The table below lists the formation energy, volume per atom and elastic constant C11 of 8 crystals of space group P-6m2, as calculated with MACE-MPA-0 in MACE. The mean atomic mass given in the table is derived from the composition rather than from the calculations.

```
crystal	formation energy (eV/atom)	volume per atom (Å³)	mean atomic mass (u)	C11 (GPa)
Co3Pd	0.0754	12.2	70.8	322.92
InAgSb2	0.0649	27.2	116.6	56.56
SiGe	0.0224	21.8	50.4	146.10
Mn6PdIr	-0.0755	12.5	78.5	206.44
NiAuPd2Ge2	-0.1807	15.3	102.3	173.36
Tl3ICl2	-0.9905	38.4	135.2	21.01
ZnIn2SiO6	-1.8173	12.2	41.9	194.88
La4P2O3	-2.4518	21.8	74.0	119.55
```

A higher elastic constant C11 is usually accompanied by a smaller volume per atom in this table. Not every pair follows the trend. Mn6PdIr, whose elastic constant C11 is higher than that of ZnIn2SiO6 (206.44 GPa versus 194.88 GPa), has a volume per atom of 12.5 Å³, which is larger than the 12.2 Å³ found for ZnIn2SiO6. Of all the entries, Co3Pd shows the highest elastic constant C11 (322.92 GPa) and Tl3ICl2 the lowest (21.01 GPa).